The table below lists the mean nearest-neighbour distance and density of 15 crystals that contain mercury, calculated with OFR2 in VASP. Unlike the other columns, the mean atomic mass is derived from the formula rather than from the calculations.

| crystal | mean nearest-neighbour distance (Å) | density (g/cm³) | mean atomic mass (u) |
|---|---|---|---|
| HgO (I4/mmm) | 2.427 | 12.57 | 108 |
| HgSe (rock salt) | 2.847 | 10.06 | 140 |
| HgS (rock salt) | 2.745 | 9.34 | 116 |
| HgPb2SeS2 (P-3m1) | 2.884 | 8.45 | 126 |
| HgSe (wurtzite) | 2.663 | 7.96 | 140 |
| Zn2HgTe3 (I2_12_12_1) | 2.699 | 7.31 | 119 |
| Zn2HgSe3 (I2_12_12_1) | 2.513 | 7.17 | 95 |
| Cu2HgSnTe4 (Fmm2) | 2.620 | 6.72 | 120 |
| CuAgHgSnTe4 (C2) | 2.637 | 6.66 | 125 |
| Ag2HgSnTe4 (Fmm2) | 2.759 | 6.57 | 131 |
| Cu2HgSiTe4 (I-42m) | 2.581 | 6.57 | 108 |
| CuAgHgSiTe4 (I-4) | 2.603 | 6.52 | 114 |
| Ag2HgSiTe4 (I-42m) | 2.628 | 6.45 | 119 |
| MgCd2HgSe4 (I-42m) | 2.588 | 5.72 | 96 |
| Cu2HgSiS4 (I-42m) | 2.236 | 5.30 | 61 |

Across the table, the mean nearest-neighbour distance is usually larger where the mean atomic mass is higher. Compared with HgS, Cu2HgSnTe4 has a higher mean atomic mass (120 u versus 116 u) but a smaller mean nearest-neighbour distance (2.620 Å versus 2.745 Å), contrary to the general pattern. The largest mean nearest-neighbour distance belongs to HgPb2SeS2 (2.884 Å), the smallest to Cu2HgSiS4 (2.236 Å).